## Computed density of states near the Fermi level, defect formation energy, maximum shift of a host atom and outward shift of the neighbours of selected titanium vacancies

We calculated the density of states near the Fermi level, defect formation energy, maximum shift of a host atom and outward shift of the neighbours of 17 titanium vacancies with PBE+D3(BJ) in VASP, and the table summarizes the results.

```
crystal     crystal structure                                                                  defect  DOS within 0.4 eV of the Fermi level (states/eV per atom)  defect formation energy (eV)  max. shift of a host atom (Å)  mean outward shift of neighbours (Å)
TiSnTeS3                 P3m1                                            Ti vacancy, cell of 23 atoms                                                        0.2                           4.1                           0.34                                 -0.05
TiSnSeS3                   Pm                                            Ti vacancy, cell of 23 atoms                                                        0.3                           4.6                           0.75                                 -0.15
TiPt2Se4S2               P3m1                                            Ti vacancy, cell of 35 atoms                                                        0.3                           5.3                           0.22                                  0.04
HfTiPtSe6                P3m1                                            Ti vacancy, cell of 35 atoms                                                        0.3                           5.2                           0.18                                 -0.02
TiMoSe3S                 P3m1                             Ti vacancy (next to 6 Se), cell of 35 atoms                                                        0.3                           4.8                           0.20                                 -0.15
TiSnSe4                 P-3m1                                            Ti vacancy, cell of 23 atoms                                                        0.3                           5.0                           0.65                                 -0.09
TiSeS                    P3m1                                            Ti vacancy, cell of 26 atoms                                                        0.3                           6.0                           0.15                                  0.03
TiPtSe4                 P-3m1                                            Ti vacancy, cell of 23 atoms                                                        0.4                           5.1                           0.08                                 -0.02
TiPtTe2Se2                 Pm                                            Ti vacancy, cell of 23 atoms                                                        0.4                           3.6                           0.70                                 -0.05
TiTaSnS6                 P3m1                                            Ti vacancy, cell of 35 atoms                                                        0.4                           7.5                           0.11                                  0.01
HfTiSe4                 P-3m1                                            Ti vacancy, cell of 23 atoms                                                        0.4                           5.8                           0.09                                 -0.02
HfTi4Se10               P-3m1                              Ti vacancy (site 1 of 2), cell of 44 atoms                                                        0.4                           5.9                           0.15                                 -0.11
ZrTiSe2S2               P-3m1                                            Ti vacancy, cell of 23 atoms                                                        0.5                           7.2                           0.11                                  0.05
TiSnTe2S2                P3m1                                            Ti vacancy, cell of 23 atoms                                                        0.5                           3.9                           0.28                                 -0.01
Ti3TaSe8                P-3m1                              Ti vacancy (site 1 of 2), cell of 35 atoms                                                        0.5                           5.8                           0.13                                 -0.09
LiTi3S6                 P-3m1                              Ti vacancy (site 1 of 2), cell of 29 atoms                                                        0.6                           7.7                           0.06                                 -0.03
TiVS4                   P-3m1  Ti vacancy, −2.4% biaxial strain in the (0001) plane, cell of 23 atoms                                                        0.6                           6.9                           0.05                                 -0.05
```

Crystals with a larger maximum shift of a host atom mostly have a lower defect formation energy, though this is a tendency and not a strict rule. Compare the Ti vacancy in TiSeS with the Ti vacancy in TiPtSe4. Although the Ti vacancy in TiSeS has the larger maximum shift of a host atom (0.15 Å versus 0.08 Å), its defect formation energy of 6.0 eV is higher than the 5.1 eV of the Ti vacancy in TiPtSe4. If we separate out the 3 crystals that contain tellurium, their mean defect formation energy comes to 3.9 eV, against 5.9 eV for the rest.